### Calculated shear modulus and minimum optical phonon frequency for crystals of space group Imm2 that contain nitrogen

Each row of the table is one of 10 crystals of space group Imm2 that contain nitrogen. The columns hold shear modulus and minimum optical phonon frequency, and these were computed in UPET with PET-OMAD-S.

| crystal | shear modulus (GPa) | min. optical phonon at Γ (cm⁻¹) |
|---|---|---|
| TiMo3CN | 113.9 | 157.6 |
| VWN2 | 196.6 | 261.0 |
| GaIn2As2N | 31.9 | 49.4 |
| Hf4NbC3N2 | 168.2 | 98.2 |
| Si2GeSn3N8 | 139.2 | 127.6 |
| Ti3MoN2 | 97.2 | 197.2 |
| Al2In3Sb3N2 | 16.9 | 20.3 |
| Ti2VCN2 | 168.6 | 209.6 |
| In5P3N2 | 34.7 | 51.7 |
| Ti2WCN2 | 162.0 | 163.8 |

Of all the crystals here, VWN2 has the highest minimum optical phonon frequency, with 261.0 cm⁻¹. The lowest minimum optical phonon frequency is found for Al2In3Sb3N2, with 20.3 cm⁻¹. Compare the columns for minimum optical phonon frequency and shear modulus. Where the minimum optical phonon frequency is higher, the shear modulus is mostly higher too.

Ti3MoN2 and Hf4NbC3N2 go against this tendency. Ti3MoN2 has the higher minimum optical phonon frequency of the two (197.2 cm⁻¹ and 98.2 cm⁻¹), but its shear modulus of 97.2 GPa is lower than that of Hf4NbC3N2, which is 168.2 GPa. The 3 crystals that contain indium have a mean minimum optical phonon frequency of 40.5 cm⁻¹. For the rest, the mean is 173.6 cm⁻¹. Not every crystal in this list is known to be makeable. Calculations like these do not settle that question, and some of the crystals exist only on paper.